**Formation energy and Debye temperature in a set of crystals of 5 elements**

Listed below are 17 crystals of 5 elements together with their formation energy and Debye temperature, each obtained from a PET-OMat-S+D3(BJ) calculation in UPET 0.3.1.

```
crystal         structure  formation energy (eV/atom)  elastic Debye temperature (K)
Sc2Al2GaInN6           Cm                       -1.16                          525.9
AlGa3InAsP4            Cm                       -0.36                          378.1
Al3InSbAsP2            Pm                       -0.28                          340.1
Ga12BiSb2As3P6         P1                       -0.22                          311.7
Al4GaInSb2As4          Cm                       -0.23                          301.6
AlGaIn4As3P3           Cm                       -0.23                          287.9
AlGaInSb2As            Pm                       -0.09                          245.5
In2Cu2TeSeS2           P1                       -0.37                          224.8
Mg5ZnHg2Se4S4          P1                       -0.97                          224.3
Mg2CdHgSeS3          Amm2                       -0.91                          212.9
Zn3CdTe2SeS          P3m1                       -0.47                          199.1
MgCdHg2SeS3            Pm                       -0.60                          187.4
ZnCd4HgSe5S            P1                       -0.52                          181.5
ZnCd8Hg3Se10S2         P1                       -0.47                          172.0
InBi2SbTe3Se3          Cm                       -0.29                          166.4
Cd3HgTeSe2S            Cm                       -0.42                          160.7
MgZn2Cd3Hg2Te8         C2                       -0.34                          160.7
```

The formation energies of In2Cu2TeSeS2 and Mg5ZnHg2Se4S4, at -0.37 eV/atom and -0.97 eV/atom, are well apart, even though their Debye temperatures are nearly equal at 224.8 K and 224.3 K. There is no evident trend linking the formation energy to the Debye temperature across these entries. Averaged over the 6 crystals that contain aluminium, the Debye temperature is 346.5 K. For the remaining crystals the average is 200.1 K.